A table of maximum zone-centre phonon frequency without LO shift and density for crystals that contain niobium

For 16 crystals that contain niobium I computed the maximum zone-centre phonon frequency without LO shift and density with SevenNet-l3i5 in SevenNet 0.13.0. The table gives the results.

```
crystal              max. phonon at Γ, no LO shift (cm⁻¹)  density (g/cm³)
LiNbS3 (R3c)                                       433.40              3.3
YNbSi2O8 (I-4)                                     831.93              4.9
NbAl2 (P6/mmm)                                     380.39              5.0
NbAlO4 (I4_1/a)                                    765.77              5.1
Li2TaNbSe6 (R3)                                    269.11              5.6
TaNbAg2O6 (C2)                                     729.80              5.7
Ba2YNbO6 (P4/mmm)                                  753.48              5.8
Ba2SrNb3O9 (P4/mmm)                                549.38              6.2
HfTiNb2O8 (Pmm2)                                   656.31              6.8
NbMoB4 (P6/mmm)                                    752.95              7.1
NbPb2BiO6 (Pmm2)                                   826.20              7.6
TaNb5Al4Mo6 (C2)                                   327.88              8.4
NbWSi2Ge2 (C2/m)                                   385.81              8.8
TaNbCrC3 (I4mm)                                    764.98              9.4
HfNbCrN3 (P3m1)                                    589.10              9.7
Hf3Nb4C3N4 (Cm)                                    648.21             10.2
```

YNbSi2O8 has the highest maximum zone-centre phonon frequency without LO shift in the table (831.93 cm⁻¹), and Li2TaNbSe6 has the lowest maximum zone-centre phonon frequency without LO shift (269.11 cm⁻¹). Knowing the density of a crystal here says little about its maximum zone-centre phonon frequency without LO shift.

NbAl2 and NbAlO4 have nearly the same density (5.0 g/cm³ and 5.1 g/cm³) but clearly different maximum zone-centre phonon frequencies without LO shift (380.39 cm⁻¹ and 765.77 cm⁻¹). Averaged over the 7 crystals that contain oxygen, the maximum zone-centre phonon frequency without LO shift is 730.41 cm⁻¹, against 505.76 cm⁻¹ for the rest.